Crystals that contain nitrogen: densities of states near the Fermi level

I calculated the densities of states near the Fermi level for 11 crystals that contain nitrogen with PBE, using Elk 10.4.9, and put the results in the table below. The crystal structures were relaxed beforehand with a different method, r2SCAN. The mean atomic mass column comes straight from the formula, not from the calculations.

```
crystal,structure,DOS within 0.2 eV of the Fermi level (states/eV per atom),mean atomic mass (u)
Ti4V2CN,P-3m1,1.161,40
Ti4Nb2CN,P-3m1,0.997,50
Hf2Ti4CN,P-3m1,0.806,72
Ba2N,R-3m,0.614,96
TaNbN2,P4/mmm,0.473,75
Hf2MoN3,P-3m1,0.462,82
HfTaN,P4/nmm,0.459,124
Zr2Ti2NbN5,Immm,0.418,44
Sr2N,R-3m,0.319,63
Ca2N,R-3m,0.293,31
NbN,WC type,0.114,53
```

The density of states near the Fermi level ranges from 0.114 states/eV per atom for NbN up to 1.161 states/eV per atom for Ti4V2CN. I don't see any clear relation between the mean atomic mass and the density of states near the Fermi level in this table. The mean density of states near the Fermi level is 0.988 states/eV per atom among the 3 crystals that contain carbon and 0.394 states/eV per atom among the remaining ones.